Listed are 9 crystals that contain magnesium with their minimum direct gap, mean nearest-neighbour distance and effective hole mass, each calculated with PBE in VASP.

```
crystal      structure  minimum direct gap (eV)  mean nearest-neighbour distance (Å)  hole mass (mₑ)
Mg3ZnHg2Se6       P3m1                    0.448                                2.593            0.26
Mg2Zn2SeS3        P3m1                    1.765                                2.419            0.43
MgTe            P6_3mc                    2.340                                2.818            0.46
MgZnCdO3            Cm                    0.784                                2.028            0.56
MgZnSe2           Cmmm                    1.771                                2.511            0.61
SrMgSO             R3m                    2.274                                2.512            0.64
Mg5CdO6           P2/m                    2.837                                2.134            1.12
MgZnGe2O4           Pm                    2.417                                1.934            1.59
MgPdO2            Pmna                    1.179                                2.026            1.94
```

The mean nearest-neighbour distance of MgTe, 2.818 Å, is the largest in the table, and that of MgZnGe2O4, 1.934 Å, is the smallest. As a tendency, crystals whose mean nearest-neighbour distance is larger have a smaller effective hole mass. The tendency does not hold for SrMgSO and Mg2Zn2SeS3: the mean nearest-neighbour distance of SrMgSO is larger (2.512 Å against 2.419 Å), but its effective hole mass, 0.64 mₑ, is larger than that of Mg2Zn2SeS3, 0.43 mₑ. Although the mean nearest-neighbour distance of MgZnCdO3 (2.028 Å) is close to that of MgPdO2 (2.026 Å), their effective hole mass differs clearly: 0.56 mₑ against 1.94 mₑ.